# Project table of films that contain barium with minimum direct gap, electron affinity and ionisation energy

The table below lists the minimum direct gap, electron affinity and ionisation energy of 11 films that contain barium, all calculated with HSE06@PBE in GPAW 26.7.0. We did not relax the structures again here. They come from an earlier relaxation with PBE.

```json
[
  {"crystal": "BaSrO2(11-20)", "crystal structure": "R-3m", "film": "7.6 Å", "minimum direct gap (eV)": 3.1, "electron affinity (eV)": 1.1, "ionisation energy (eV)": 4.10},
  {"crystal": "BaO(110)", "crystal structure": "rock salt", "film": "7.9 Å", "minimum direct gap (eV)": 3.1, "electron affinity (eV)": 1.0, "ionisation energy (eV)": 3.86},
  {"crystal": "BaHgO2(11-20)", "crystal structure": "R-3m", "film": "6.3 Å", "minimum direct gap (eV)": 3.7, "electron affinity (eV)": 1.7, "ionisation energy (eV)": 5.15},
  {"crystal": "BaO2(001)", "crystal structure": "I4/mmm", "film": "10.4 Å", "minimum direct gap (eV)": 4.1, "electron affinity (eV)": 1.6, "ionisation energy (eV)": 5.72},
  {"crystal": "BaPbSeS(11-20)", "crystal structure": "R3m", "film": "4.5 Å", "minimum direct gap (eV)": 3.1, "electron affinity (eV)": 1.7, "ionisation energy (eV)": 4.80},
  {"crystal": "BaClF(100)", "crystal structure": "P4/nmm", "film": "8.9 Å", "minimum direct gap (eV)": 6.4, "electron affinity (eV)": 1.0, "ionisation energy (eV)": 7.42},
  {"crystal": "BaSrCl2F2(110)", "crystal structure": "Imma", "film": "4.3 Å", "minimum direct gap (eV)": 6.9, "electron affinity (eV)": 1.7, "ionisation energy (eV)": 8.51},
  {"crystal": "BaMgC2O6(11-20)", "crystal structure": "R-3m", "film": "10.2 Å", "minimum direct gap (eV)": 5.8, "electron affinity (eV)": 2.0, "ionisation energy (eV)": 7.87},
  {"crystal": "BaF2(111)", "crystal structure": "fluorite", "film": "10.8 Å", "minimum direct gap (eV)": 8.0, "electron affinity (eV)": 1.0, "ionisation energy (eV)": 9.00},
  {"crystal": "BaSeS(010)", "crystal structure": "Cc", "film": "7.4 Å", "minimum direct gap (eV)": 2.1, "electron affinity (eV)": 2.4, "ionisation energy (eV)": 4.42},
  {"crystal": "BaSe(110)", "crystal structure": "rock salt", "film": "14.1 Å", "minimum direct gap (eV)": 2.7, "electron affinity (eV)": 1.9, "ionisation energy (eV)": 4.50}
]
```

The ionisation energy ranges from 3.86 eV for BaO(110) up to 9.00 eV for BaF2(111). The minimum direct gap and the ionisation energy mostly rise together here, with a few crystals out of step. For BaSrO2(11-20) and BaSe(110) the rule breaks down. The minimum direct gap is 3.1 eV for BaSrO2(11-20) and 2.7 eV for BaSe(110), while the ionisation energy is 4.10 eV for BaSrO2(11-20) and 4.50 eV for BaSe(110), so the ionisation energy of BaSrO2(11-20) is lower. The 3 crystals that contain fluorine have a mean ionisation energy of 8.31 eV. The others average 5.05 eV.